For 15 crystals of two elements, the table lists volume per atom and density of states near the Fermi level as calculated at the BEEF-vdW level in VASP 6.6.1. Note on the table: the mean atomic mass is taken from the formula and is not a calculated quantity.

| crystal | structure | volume per atom (Å³) | mean atomic mass (u) | DOS within 0.2 eV of the Fermi level (states/eV per atom) |
|---|---|---|---|---|
| VO2 | P4_2/mnm | 10.1 | 28 | 0.54 |
| TiAl3 | Cu3Au type | 15.7 | 32 | 0.60 |
| CoN | zinc blende | 9.7 | 36 | 0.76 |
| Ti3N | P6_322 | 13.9 | 39 | 0.62 |
| NiSi | rock salt | 13.4 | 43 | 0.59 |
| NbC | WC type | 11.6 | 52 | 0.85 |
| MoC | WC type | 10.4 | 54 | 0.22 |
| CoNi | WC type | 11.0 | 59 | 1.11 |
| VCu2 | Immm | 12.6 | 59 | 0.80 |
| Ti3Ru4 | I4/mmm | 14.9 | 78 | 1.13 |
| Ti3Pd5 | P4/mmm | 15.9 | 84 | 0.80 |
| LaGa2 | I4_1/amd | 24.3 | 93 | 0.75 |
| VRe | CsCl type | 14.0 | 119 | 0.49 |
| NiAu | CsCl type | 14.7 | 128 | 1.59 |
| HfSe | WC type | 19.6 | 129 | 0.09 |

Sorting by density of states near the Fermi level does not bring the mean atomic mass into any clear order. The density of states near the Fermi level is highest for NiAu and lowest for HfSe. I find a mean density of states near the Fermi level of 1.10 states/eV per atom for the 3 crystals that contain nickel and of 0.64 states/eV per atom for the remainder.